## Crystals of space group Pm that contain germanium and their volume per atom and lattice parameter b

So far, 10 crystals of space group Pm that contain germanium have been calculated with optB88-vdW in CP2K, and their volume per atom and lattice parameter b are listed in the table. Unlike the other columns, the mean atomic mass comes from the formula and not from the calculations.

| crystal | volume per atom (Å³) | mean atomic mass (u) | b (Å) |
|---|---|---|---|
| Ge2Sn2TeSe2S | 28.58 | 87.54 | 4.1029 |
| Zr3NbSi2Ge2 | 18.00 | 71.00 | 3.8448 |
| Pt4SiGe3 | 16.96 | 128.29 | 3.7390 |
| Ti3TaSi3Ge | 15.58 | 60.18 | 3.6343 |
| Ni2PdPtSiGe3 | 15.25 | 83.11 | 3.5731 |
| Co2Pt2Si3Ge | 14.06 | 83.11 | 3.4690 |
| Ni4SiGe3 | 13.66 | 60.09 | 3.4631 |
| GeSn5N8 | 16.42 | 55.59 | 3.4217 |
| WMoSi3Ge | 14.35 | 72.78 | 3.2739 |
| V3WSi2Ge2 | 14.61 | 67.26 | 3.0903 |

Crystals with a larger lattice parameter b mostly have a larger volume per atom as well, though not in every case. Against this trend, Ni4SiGe3 has a larger lattice parameter b than V3WSi2Ge2 (3.4631 Å and 3.0903 Å), but its volume per atom of 13.66 Å³ is smaller than the 14.61 Å³ of V3WSi2Ge2. For lattice parameter b, the range runs from 3.0903 Å for V3WSi2Ge2 up to 4.1029 Å for Ge2Sn2TeSe2S.